### Band gap and volume per atom of crystals of three elements

CP2K calculations with PBE+D3(BJ) gave the band gap and volume per atom of the 15 crystals of three elements in the table. The mean atomic mass is taken from the formula, not computed.

```json
[
  {"crystal": "Ga2InAs3 (I-4m2)", "band gap (eV)": 0.00, "volume per atom (Å³)": 24.94, "mean atomic mass (u)": 79.8},
  {"crystal": "LiIO4 (I4_1/a)", "band gap (eV)": 1.07, "volume per atom (Å³)": 12.56, "mean atomic mass (u)": 33.0},
  {"crystal": "Li3PSe4 (I-42m)", "band gap (eV)": 1.72, "volume per atom (Å³)": 21.90, "mean atomic mass (u)": 46.0},
  {"crystal": "RbLaS2 (R-3m)", "band gap (eV)": 2.44, "volume per atom (Å³)": 30.13, "mean atomic mass (u)": 72.1},
  {"crystal": "CsKF2 (P4/mmm)", "band gap (eV)": 5.02, "volume per atom (Å³)": 24.40, "mean atomic mass (u)": 52.5},
  {"crystal": "Sr4H3F5 (P-43m)", "band gap (eV)": 4.81, "volume per atom (Å³)": 16.49, "mean atomic mass (u)": 37.4},
  {"crystal": "AlAuO2 (P4/mmm)", "band gap (eV)": 0.00, "volume per atom (Å³)": 12.57, "mean atomic mass (u)": 64.0},
  {"crystal": "Cd2SeS (Pmc2_1)", "band gap (eV)": 0.80, "volume per atom (Å³)": 27.25, "mean atomic mass (u)": 84.0},
  {"crystal": "GePb4C3 (P-43m)", "band gap (eV)": 0.00, "volume per atom (Å³)": 22.41, "mean atomic mass (u)": 117.2},
  {"crystal": "In2CdSe4 (I-4m2)", "band gap (eV)": 0.00, "volume per atom (Å³)": 25.42, "mean atomic mass (u)": 94.0},
  {"crystal": "BaMg2Sb2 (P-3m1)", "band gap (eV)": 0.94, "volume per atom (Å³)": 32.17, "mean atomic mass (u)": 85.9},
  {"crystal": "KLiBr2 (P4/mmm)", "band gap (eV)": 3.10, "volume per atom (Å³)": 25.90, "mean atomic mass (u)": 51.5},
  {"crystal": "Al2BAs3 (P3m1)", "band gap (eV)": 0.43, "volume per atom (Å³)": 19.73, "mean atomic mass (u)": 48.3},
  {"crystal": "AlB7As8 (Imm2)", "band gap (eV)": 0.38, "volume per atom (Å³)": 18.61, "mean atomic mass (u)": 43.9},
  {"crystal": "Mg3ZnO4 (P-43m)", "band gap (eV)": 2.58, "volume per atom (Å³)": 12.20, "mean atomic mass (u)": 25.3}
]
```

The volume per atom is largest for BaMg2Sb2 (32.17 Å³) and smallest for Mg3ZnO4 (12.20 Å³). Sorting by mean atomic mass roughly sorts by volume per atom as well, with larger volumes per atom mostly among crystals of higher mean atomic mass.

An exception: GePb4C3 has a higher mean atomic mass than RbLaS2 (117.2 u against 72.1 u), yet its volume per atom is smaller (22.41 Å³ against 30.13 Å³). Crystals that contain oxygen (3 in the table) average 12.44 Å³ in volume per atom, while the others average 24.11 Å³. PBE+D3(BJ) tends to give band gaps below the measured values.